## Computed band gap and volume per atom for crystals that contain oxygen

We calculated the band gap and volume per atom of 10 crystals that contain oxygen with PBEsol in SIESTA. The table collects the results.

```json
[
  {"crystal": "SnO2", "structure": "P3_221", "band gap (eV)": 1.341, "volume per atom (Å³)": 15.57},
  {"crystal": "Na2LaYO4", "structure": "C2/m", "band gap (eV)": 3.852, "volume per atom (Å³)": 14.91},
  {"crystal": "TaNbO5", "structure": "Cm", "band gap (eV)": 1.840, "volume per atom (Å³)": 13.85},
  {"crystal": "Li2Ta2PbO7", "structure": "I4/mmm", "band gap (eV)": 2.160, "volume per atom (Å³)": 11.87},
  {"crystal": "La2AlGaO6", "structure": "R-3", "band gap (eV)": 4.195, "volume per atom (Å³)": 11.32},
  {"crystal": "MgGeO3", "structure": "Cm", "band gap (eV)": 0.000, "volume per atom (Å³)": 11.05},
  {"crystal": "HfSiGeSnO8", "structure": "Imm2", "band gap (eV)": 1.591, "volume per atom (Å³)": 10.65},
  {"crystal": "Li2HfO3", "structure": "C2/m", "band gap (eV)": 3.980, "volume per atom (Å³)": 10.56},
  {"crystal": "Li2FeCuO4", "structure": "I-4m2", "band gap (eV)": 0.000, "volume per atom (Å³)": 8.48},
  {"crystal": "SiO2", "structure": "C2/m", "band gap (eV)": 5.508, "volume per atom (Å³)": 8.26}
]
```

In this set, the volume per atom does not follow the band gap in any clear way. SnO2 has the largest volume per atom in the table (15.57 Å³), and SiO2 has the smallest volume per atom (8.26 Å³).